Computed net spin moment per atom, formation energy, band gap on the k-point mesh and volume per atom for crystals that contain oxygen

I calculated the net spin moment per atom, formation energy, band gap on the k-point mesh and volume per atom of 12 crystals that contain oxygen with PBE+U in VASP 6.6.1, and the table below lists the results. Zero stands for any gap under 0.1 eV.

| crystal | structure | net moment per atom (μB) | formation energy (eV/atom) | gap on the k-point mesh (eV) | volume per atom (Å³) |
|---|---|---|---|---|---|
| K2La2V3O10 | I4/mmm | 0.18 | -2.90 | 1.0 | 13.3 |
| ScMnWO6 | C2/c | 0.44 | -2.62 | 1.6 | 11.8 |
| LaMg3Mn4O12 | Im-3 | 0.65 | -2.48 | 0.0 | 10.4 |
| NaCr7O12 | Im-3 | 0.95 | -2.10 | 0.0 | 10.3 |
| Cr4Sb2O9 | Pbam | 0.80 | -2.02 | 0.4 | 13.5 |
| MnCO3 | R-3c | 0.00 | -2.01 | 4.0 | 10.7 |
| VGe2O4 | P4_2/mbc | 0.00 | -1.96 | 0.7 | 14.0 |
| Cs2VAgO4 | Cmc2_1 | 0.00 | -1.95 | 2.6 | 22.0 |
| CrOsO4 | C2/m | 0.32 | -1.81 | 0.0 | 10.7 |
| Mn6Cu2AgO12 | P-3 | 1.00 | -1.58 | 0.0 | 10.5 |
| Na4CoO3 | Cc | 0.00 | -1.49 | 1.5 | 15.1 |
| Mn4Ag3O8 | Pmmn | 1.00 | -1.48 | 0.0 | 13.7 |

I split the table: the 3 crystals that contain chromium average 0.1 eV in band gap on the k-point mesh, the remaining ones 1.3 eV. Crystals with a larger net spin moment per atom mostly have a smaller band gap on the k-point mesh, though not in every case. I note ScMnWO6 as an exception. Against VGe2O4, it has the larger net spin moment per atom (0.44 μB against 0.00 μB), while its band gap on the k-point mesh is larger (1.6 eV against 0.7 eV). Cr4Sb2O9 and CrOsO4 also go against the trend. Cr4Sb2O9 has the larger net spin moment per atom of the two (0.80 μB against 0.32 μB), but its band gap on the k-point mesh is larger than that of CrOsO4 (0.4 eV against 0.0 eV).